# Crystals that contain arsenic: Poisson's ratio and maximum zone-centre phonon frequency without LO shift

The table lists the Poisson's ratio and maximum zone-centre phonon frequency without LO shift of 7 crystals that contain arsenic, calculated with SevenNet-0 in SevenNet 0.13.0.

```
crystal,structure,Poisson's ratio,"max. phonon at Γ, no LO shift (cm⁻¹)"
NbAs,I4_1md,0.35,216.9
Ge3As4,P6_3,0.45,250.2
CaMgAsBr,Pmm2,0.35,269.9
In6Sb2AsP3,Pm,0.34,288.6
Al2Ga5SbAs6,R3m,0.31,329.8
Al5InAs6,Pmm2,0.29,333.0
Ga5Sb2As2P,R3m,0.33,337.5
```

Ge3As4 has the highest Poisson's ratio in the table (0.45), and Al5InAs6 has the lowest (0.29). As a rule, a higher maximum zone-centre phonon frequency without LO shift goes with a lower Poisson's ratio in this table. Compare Ge3As4 and NbAs: the maximum zone-centre phonon frequency without LO shift is 250.2 cm⁻¹ against 216.9 cm⁻¹, the Poisson's ratio 0.45 against 0.35, so Ge3As4 combines a higher maximum zone-centre phonon frequency without LO shift with a Poisson's ratio that is higher.